Table of effective electron mass, formation energy and mean nearest-neighbour distance for crystals of four elements

For 18 crystals of four elements, the effective electron mass, formation energy and mean nearest-neighbour distance given here were calculated with r2SCAN, using VASP.

| crystal | structure | electron mass (mₑ) | formation energy (eV/atom) | mean nearest-neighbour distance (Å) |
|---|---|---|---|---|
| Al5SbAs5P | Cm | 0.336 | -0.4213 | 2.452 |
| MgZn2CdO4 | C2 | 0.240 | -1.8168 | 1.980 |
| Mg2AlCuTe4 | I-42m | 0.178 | -0.7200 | 2.666 |
| ZrHf5Si2O16 | I-4m2 | 2.373 | -3.6467 | 1.892 |
| HfSnPb2O6 | I4mm | 0.324 | -2.2400 | 2.144 |
| Zn5TeSe2S2 | I-4m2 | 0.144 | -0.8144 | 2.425 |
| Al2GaInP4 | Cm | 0.340 | -0.5803 | 2.380 |
| Al6Sb3As2P | Pm | 0.206 | -0.4092 | 2.506 |
| TaVFe2O8 | Amm2 | 1.791 | -2.2376 | 1.805 |
| ScAlGa2O6 | R3 | 0.388 | -2.8218 | 1.926 |
| Ba2SrTeO6 | R-3 | 0.473 | -2.6195 | 2.147 |
| Y3Sc3Ta2O14 | C2 | 1.309 | -3.6727 | 2.045 |
| Ba2ZrTiO6 | Pmm2 | 1.850 | -3.5447 | 2.146 |
| Sr2ZrPbO6 | Fm-3m | 0.380 | -2.7358 | 2.248 |
| LiHf2AlO6 | Pmm2 | 0.514 | -3.1809 | 1.959 |
| SrAl2B2S7 | R32 | 0.977 | -1.0585 | 1.992 |
| ScGaIn4N6 | P3 | 0.173 | -0.4943 | 2.062 |
| Mg3Zn5CdSe9 | P31m | 0.144 | -1.0302 | 2.485 |

With formation energies of -2.2400 eV/atom and -2.2376 eV/atom, HfSnPb2O6 and TaVFe2O8 are almost alike in this respect, yet their effective electron masses of 0.324 mₑ and 1.791 mₑ are clearly apart. In general, the effective electron mass tends to be smaller where the formation energy is higher, though not in every case. Al5SbAs5P goes against this trend. Its formation energy is higher than that of Mg3Zn5CdSe9, -0.4213 eV/atom against -1.0302 eV/atom. Yet its effective electron mass is larger, 0.336 mₑ against 0.144 mₑ. TaVFe2O8 and ScAlGa2O6 form a further exception. The formation energy of TaVFe2O8 is higher (-2.2376 eV/atom versus -2.8218 eV/atom), while its effective electron mass (1.791 mₑ) is larger than that of ScAlGa2O6 (0.388 mₑ).